### Crystals of three elements, minimum direct gaps

For 9 crystals of three elements I calculated the minimum direct gaps with RPBE, using SIESTA 5.4.2. The results are in the table below. Structure relaxation was done earlier with PBEsol, and I kept those structures here. The mean atomic mass is not a calculated result. It follows from the formula.

| crystal | minimum direct gap (eV) | mean atomic mass (u) |
|---|---|---|
| Al2GaN3 (Cmc2_1) | 3.6 | 27.62 |
| Sr4Se3S (R-3m) | 3.0 | 77.43 |
| Ca2Ta2O7 (Fd-3m) | 2.3 | 50.37 |
| Al2SiO5 (C2/c) | 5.8 | 20.26 |
| HgPb5S6 (P-6m2) | 1.5 | 119.08 |
| LiNbO3 (C2/m) | 3.8 | 29.57 |
| YNbO4 (P-4m2) | 2.1 | 40.97 |
| AlGa5As6 (P31m) | 0.9 | 68.76 |
| Zr3HfO8 (Amm2) | 4.2 | 48.35 |

Crystals with a larger minimum direct gap mostly have a lower mean atomic mass, though not in every case. Sr4Se3S does not fit the trend. Compared with YNbO4, its minimum direct gap is larger (3.0 eV against 2.1 eV), while its mean atomic mass is higher (77.43 u against 40.97 u).